# Debye temperature and lattice parameter a of crystals of space group P2_1 that contain germanium

Below you find the Debye temperature and lattice parameter a of 12 crystals of space group P2_1 that contain germanium. None of these values were measured. They were calculated with SevenNet-0 in SevenNet.

| crystal | elastic Debye temperature (K) | a (Å) |
|---|---|---|
| SiGeN2O | 602.3 | 5.3975 |
| FeNiSiGe | 345.3 | 4.5719 |
| Co2SiGe | 430.6 | 4.5261 |
| Fe2SiGe | 375.4 | 4.5481 |
| Mn2SiGe | 392.1 | 4.6164 |
| Ru2SiGe | 274.7 | 4.8111 |
| SiGeO4 | 400.6 | 5.0819 |
| NiRuGe2 | 174.3 | 4.8312 |
| Re2SiGe | 209.1 | 4.8892 |
| PdRuGe2 | 183.8 | 5.0437 |
| HfGeO4 | 265.9 | 6.0149 |
| Mg2SiGeN4 | 695.2 | 5.4511 |

The Debye temperature does not rise or fall in any clear way with the lattice parameter a. For these crystals, the two seem unrelated. Compare SiGeO4 and PdRuGe2. Their lattice parameter a is almost the same, 5.0819 Å and 5.0437 Å. Their Debye temperature is clearly different, 400.6 K and 183.8 K. Which crystal has the largest lattice parameter a? The answer is HfGeO4, with 6.0149 Å. The smallest lattice parameter a is found for Co2SiGe, with 4.5261 Å. Now split the table into two groups. 3 crystals contain oxygen. Their mean lattice parameter a is 5.4981 Å. The remaining crystals have a mean lattice parameter a of 4.8099 Å.